Table of minimum optical phonon frequency, Debye temperature and elastic constant C11 for crystals of space group R-3

The table below covers 14 crystals of space group R-3. For each one it gives the minimum optical phonon frequency, Debye temperature and elastic constant C11 as I computed them with PET-MAD-S 1.6 in UPET 0.3.1.

```
crystal,min. optical phonon at Γ (cm⁻¹),elastic Debye temperature (K),C11 (GPa)
TiCu2WO6,-99.7,514,343.78
Cu2WSnO6,90.1,480,337.58
HfCu2WO6,87.4,431,335.40
TeSO6,259.4,818,331.21
MgTiO3,227.8,740,320.90
Zr3CN,160.0,531,303.03
Li6MoO6,161.1,634,150.83
Al6Ag,126.2,419,146.39
Li2MoGeS6,-122.5,371,93.14
Li2MoGeSe6,-125.1,235,74.26
GaInF6,137.5,368,68.98
HfZnF6,89.9,266,37.35
LiBiBr6,35.1,93,21.22
NbGaBr6,-38.6,126,20.48
```

As a rough trend, the entries with a higher elastic constant C11 also have a higher Debye temperature. It doesn't hold for every pair. For HfCu2WO6 I get an elastic constant C11 of 335.40 GPa and a Debye temperature of 431 K, for Li6MoO6 an elastic constant C11 of 150.83 GPa and a Debye temperature of 634 K, so HfCu2WO6 has the higher elastic constant C11 but its Debye temperature is lower.

TeSO6 has the highest Debye temperature in the table at 818 K, and LiBiBr6 has the lowest Debye temperature at 93 K. The mean Debye temperature is 603 K among the 6 crystals that contain oxygen, against 301 K among those that don't. I find almost equal elastic constant C11 values for HfCu2WO6 and TeSO6, 335.40 GPa and 331.21 GPa, but a clear gap in the Debye temperature, 431 K against 818 K. In the table I list imaginary frequencies as negative numbers, so any negative entry means the structure is not stable in this form.